Below are the maximum zone-centre phonon frequency without LO shift, Poisson's ratio, longitudinal speed of sound and shear modulus of 10 crystals that contain aluminium, each calculated with SevenNet-l3i5 using SevenNet 0.13.0.

```
crystal            max. phonon at Γ, no LO shift (cm⁻¹)  Poisson's ratio  longitudinal speed of sound (km/s)  shear modulus (GPa)
AlCuPt2 (I-4m2)                                   229.1           0.4255                               4.042                29.34
EuAl9PdRh (P-6m2)                                 452.1           0.3778                               4.943                21.30
TaAl2Cu (P4/mmm)                                  366.0           0.3477                               5.081                50.28
AlCuRh2 (P4/mmm)                                  274.4           0.3161                               5.526                75.62
Al6CoCu2Ag (P3m1)                                 344.9           0.3549                               5.551                34.07
Al2Ni9Ge (P4/mmm)                                 313.4           0.3305                               6.052                74.46
VAlGe (Fdd2)                                      350.2           0.3317                               6.158                54.65
Li2Al3AuO6 (C2/m)                                 721.6           0.3484                               6.355                47.83
Mn6AlSi (Pm-3)                                    378.2           0.2710                               6.843               103.54
YAl2GaN4 (P2/m)                                   753.7           0.2965                               8.019               100.58
```

For shear modulus, the range runs from 21.30 GPa for EuAl9PdRh up to 103.54 GPa for Mn6AlSi. Where the Poisson's ratio is higher, the shear modulus is usually lower. I note an exception in AlCuPt2 and EuAl9PdRh. The Poisson's ratio is 0.4255 for AlCuPt2 and 0.3778 for EuAl9PdRh, and the shear modulus is 29.34 GPa and 21.30 GPa, so the shear modulus of AlCuPt2 is higher.